Listed below are 6 crystals that contain tantalum together with their Fermi velocity and density of states near the Fermi level, as calculated in CP2K at the PBE level. The geometries used here come from an earlier relaxation with r2SCAN. The column of mean atomic masses needs no calculation, since it comes straight from the formula.

```
crystal   structure  mean Fermi velocity (×10⁵ m/s)  mean atomic mass (u)  DOS within 0.2 eV of the Fermi level (states/eV per atom)
TaNbC2        P-6m2                           5.912                    74                                                      0.448
TiTaMo2     Heusler                           4.923                   105                                                      1.186
HfTaSi2        R-3m                           4.660                   104                                                      0.538
HfTaZnPt       P4mm                           3.795                   155                                                      0.882
ZrTaZnPt       P4mm                           3.787                   133                                                      0.925
TaNbN2         P3m1                           3.379                    75                                                      0.245
```

- Of the crystals listed, TiTaMo2 has the highest density of states near the Fermi level (1.186 states/eV per atom) and TaNbN2 the lowest (0.245 states/eV per atom).
- There is a tendency, rather than a strict rule, for a higher mean atomic mass to accompany a higher density of states near the Fermi level.
- The trend does not hold for HfTaZnPt and TiTaMo2. Although the mean atomic mass of HfTaZnPt is higher (155 u against 105 u), its density of states near the Fermi level of 0.882 states/eV per atom is lower than the 1.186 states/eV per atom of TiTaMo2.
- Although TiTaMo2 and HfTaSi2 are almost matched in mean atomic mass (105 u versus 104 u), they are well apart in density of states near the Fermi level (1.186 states/eV per atom versus 0.538 states/eV per atom).